## Films that contain strontium: band gap and ionisation energy

The band gap and ionisation energy tabulated here were calculated for 8 films that contain strontium. The calculations used PBEsol and were run in VASP 6.6.1.

```
crystal          crystal structure                     film  band gap (eV)  ionisation energy (eV)
SrZn2Sb2(10-11)              P-3m1                   10.4 Å            0.3                     4.2
Sr3AlN3(0001)               P6_3/m                    8.0 Å            0.6                     3.4
Sr2PbSe3(001)                    –   9 Å, Sr at the surface            1.2                     4.2
Sr2MgH6(10-10)               P-3m1                    9.4 Å            1.5                     2.8
BaSrSn2S4(010)                   –  12 Å, Sr at the surface            1.7                     4.1
BaSrZr2O6(100)               I-42m                    5.8 Å            3.7                     5.1
CsSrBr3(001)                  Pnma                   12.1 Å            4.0                     6.6
SrWO4(001)                  I4_1/a                   11.8 Å            4.4                     7.2
```

Crystals with a larger band gap tend, on the whole, to have a higher ionisation energy as well. One departure from the trend involves Sr2MgH6(10-10) and SrZn2Sb2(10-11). The band gap is 1.5 eV for Sr2MgH6(10-10) and 0.3 eV for SrZn2Sb2(10-11), whereas the ionisation energy is 2.8 eV and 4.2 eV respectively, so the ionisation energy of Sr2MgH6(10-10) is lower despite its larger band gap. Of the crystals listed, SrWO4(001) has the highest ionisation energy, at 7.2 eV, and Sr2MgH6(10-10) the lowest ionisation energy, at 2.8 eV.